## Results for manganese-doped crystals: maximum atomic spin moment and substitution energy

This report covers 12 manganese-doped crystals. For each of them I calculated the maximum atomic spin moment and substitution energy with PBE in VASP, and the table gives the values.

| crystal | crystal structure | defect | max. spin moment of an atom (μB) | substitution energy (eV) |
|---|---|---|---|---|
| ScZnInO4 | Imma | Mn-doped, cell of 28 atoms | 3.640 | 4.8 |
| TiNbCN | R3m | Mn-doped, cell of 28 atoms | 1.778 | 3.2 |
| TiTaNbC3 | P3m1 | Mn-doped, cell of 24 atoms | 2.145 | 3.0 |
| SiGe | P-6m2 | Mn-doped, cell of 36 atoms | 3.205 | 1.7 |
| AlNi | CsCl type | Mn-doped, cell of 32 atoms | 3.410 | 1.1 |
| RuP2 | Pnnm | Mn-doped, cell of 24 atoms | 1.072 | 0.6 |
| Mg2CuAgSb2 | R3m | Mn-doped, cell of 24 atoms | 3.057 | 0.6 |
| WMoSi2Ge2 | P4mm | Mn-doped, cell of 24 atoms | 1.027 | 0.3 |
| MgZn3O4 | Amm2 | Mn-doped, cell of 32 atoms | 4.333 | 0.2 |
| MoN | P6_3/mmc | Mn-doped, cell of 32 atoms | 3.037 | 0.2 |
| MgZn2O3 | Imm2 | Mn-doped, cell of 30 atoms | 4.320 | 0.2 |
| Fe2CoNiB4 | Pm | Mn-doped, cell of 32 atoms | 1.426 | -0.2 |

The maximum atomic spin moment ranges from 1.027 μB for Mn-doped WMoSi2Ge2 to 4.333 μB for Mn-doped MgZn3O4. In this table, the substitution energy and the maximum atomic spin moment show no clear connection.

Each defect here is neutral, and its energy assumes that atoms are exchanged with the pure elements.